**Crystals of space group P-6m2: density, formation energy and maximum zone-centre phonon frequency without LO shift**

For 11 crystals of space group P-6m2, we collect here the density, formation energy and maximum zone-centre phonon frequency without LO shift as obtained from PET-OMat-S calculations carried out in UPET. The column for mean atomic mass is derived from the chemical formula rather than from the calculations.

\begin{tabular}{lrrrr}
\hline
crystal & density (g/cm³) & formation energy (eV/atom) & max. phonon at Γ, no LO shift (cm⁻¹) & mean atomic mass (u) \\
\hline
Ti6CrGeC4 & 5.202 & -0.69 & 665.8 & 38 \\
TiNbC2 & 6.046 & -0.15 & 653.5 & 41 \\
Cr4GaInC2 & 7.211 & -0.08 & 647.2 & 52 \\
HfSiN2 & 9.512 & -0.42 & 538.9 & 59 \\
Al6CuIr & 5.530 & -0.30 & 377.6 & 52 \\
Ti2VCo2Ge & 6.842 & 0.02 & 321.7 & 56 \\
Y2GaP3 & 4.400 & -0.87 & 286.8 & 57 \\
SrAlGa & 3.763 & -0.38 & 285.3 & 61 \\
K3Au3Bi2 & 7.397 & -0.06 & 199.4 & 141 \\
Cd2BiCl & 5.700 & -0.36 & 155.0 & 117 \\
Cd2BiBr & 6.910 & -0.19 & 94.3 & 128 \\
\hline
\end{tabular}

Crystals with a higher maximum zone-centre phonon frequency without LO shift tend to have a lower mean atomic mass. Not every pair follows this pattern. Although HfSiN2 has a higher maximum zone-centre phonon frequency without LO shift than Ti2VCo2Ge, 538.9 cm⁻¹ versus 321.7 cm⁻¹, its mean atomic mass of 59 u is higher than that of Ti2VCo2Ge, which is 56 u. Among these crystals, Ti6CrGeC4 has the highest maximum zone-centre phonon frequency without LO shift, at 665.8 cm⁻¹, while Cd2BiBr has the lowest, at 94.3 cm⁻¹.